### Calculated elastic constant C12 and elastic constant C33 of crystals of three elements

Listed in this table are 15 crystals of three elements, together with their elastic constant C12 and elastic constant C33. All values were calculated with PBE+D3(BJ) using SIESTA 5.4.2.

| crystal | C12 (GPa) | C33 (GPa) |
|---|---|---|
| Mg2AsCl (R3m) | 38.67 | 22 |
| BiSbSe3 (R3m) | 25.47 | 56 |
| BiSbI6 (R3) | 9.19 | 23 |
| Cs2CdF4 (I4/mmm) | 19.72 | 67 |
| Ga2TeSe (P-6m2) | 19.08 | 45 |
| Li2SnF6 (P-31m) | 30.59 | 122 |
| Cs2CdCl4 (I4/mmm) | 8.87 | 42 |
| CdZnS2 (P3m1) | 55.62 | 125 |
| Na6BiSb (P-6m2) | 14.34 | 52 |
| MgSnN2 (R3m) | 84.71 | 216 |
| MgGeN2 (R3m) | 87.89 | 291 |
| Cd2TeSe (P3m1) | 42.40 | 74 |
| ZnCdSe2 (P3m1) | 47.30 | 103 |
| SiSnC2 (P6_3mc) | 83.21 | 403 |
| MgSiN2 (P3m1) | 104.88 | 328 |

Crystals with a higher elastic constant C12 tend, on the whole, to have a higher elastic constant C33 as well. The tendency does not hold for Mg2AsCl and Na6BiSb. With an elastic constant C12 of 38.67 GPa, Mg2AsCl lies above Na6BiSb at 14.34 GPa, yet the elastic constant C33 of Mg2AsCl is lower, with 22 GPa against 52 GPa. Taking separately the 3 crystals that contain nitrogen, one obtains a mean elastic constant C12 of 92.49 GPa. The remaining crystals give 32.87 GPa.